Crystals of space group P-1 that contain oxygen: calculated formation energy, shear modulus, volume per atom and bulk modulus

The table below lists the formation energy, shear modulus, volume per atom and bulk modulus of 8 crystals of space group P-1 that contain oxygen, all of which were calculated with MACE-MPA-0+D3(BJ) in MACE 0.3.16.

```
crystal,formation energy (eV/atom),shear modulus (GPa),volume per atom (Å³),bulk modulus (GPa)
HfSi2GeO8,-2.7838,149,9.292,253
La4ScIn3O12,-3.0246,65,13.916,153
Na2ZnSnO4,-1.8631,60,11.582,102
CaAl2Ga2O7,-2.7767,40,13.140,105
NbAsO4,-2.1386,39,13.733,50
Al2Ge4O11,-2.2129,29,13.989,47
Ga2Ge4O11,-1.8502,28,14.776,41
In2Ge4O11,-1.6758,23,16.495,42
```

The formation energy ranges from -3.0246 eV/atom for La4ScIn3O12 up to -1.6758 eV/atom for In2Ge4O11. The table suggests that a higher bulk modulus goes, more often than not, with a lower formation energy.

The comparison between Na2ZnSnO4 and Al2Ge4O11 runs the other way. Although the bulk modulus of Na2ZnSnO4 is higher, at 102 GPa against 47 GPa, its formation energy is higher, at -1.8631 eV/atom against -2.2129 eV/atom. Along Al2Ge4O11 -2.2129 eV/atom, Ga2Ge4O11 -1.8502 eV/atom, In2Ge4O11 -1.6758 eV/atom, where only one element is replaced by the next one down its group, each step brings a rise in the formation energy.